The effective hole mass and minimum direct gap below are computed values. We got them with mBJ in VASP 6.6.1, for 8 crystals that contain beryllium. We didn't relax the structures in this step. They'd been relaxed with PBE before. The mean atomic mass is just the formula, worked out. No calculation needed.

```
crystal        structure  hole mass (mₑ)  mean atomic mass (u)  minimum direct gap (eV)
RbBe2BO3F2           R32            3.64                    22                      9.8
MgBeO2              P3m1            3.23                    16                      5.9
Be2Cd3S5             R3m            0.69                    52                      2.8
NaBeAs      half-Heusler            0.30                    36                      2.8
ZnBeCd2Se4            Pm            0.53                    77                      2.2
BeCd2SeS2           P3m1            0.52                    63                      2.1
ZnBeTeSe            P3m1            0.38                    70                      2.0
Li2Be2GeS           P4mm            0.49                    23                      1.4
```

Now compare the minimum direct gap with the effective hole mass. A larger minimum direct gap mostly comes with a larger effective hole mass. The trend isn't perfect. Compare NaBeAs with BeCd2SeS2. Minimum direct gap: 2.8 eV and 2.1 eV. Effective hole mass: 0.30 mₑ and 0.52 mₑ. So NaBeAs has the larger minimum direct gap, but its effective hole mass is smaller. Average the effective hole mass over the 3 crystals that contain selenium. You get 0.48 mₑ. Over the rest, 1.67 mₑ. We cannot tell from these calculations whether each crystal can actually be made. Some exist only on paper.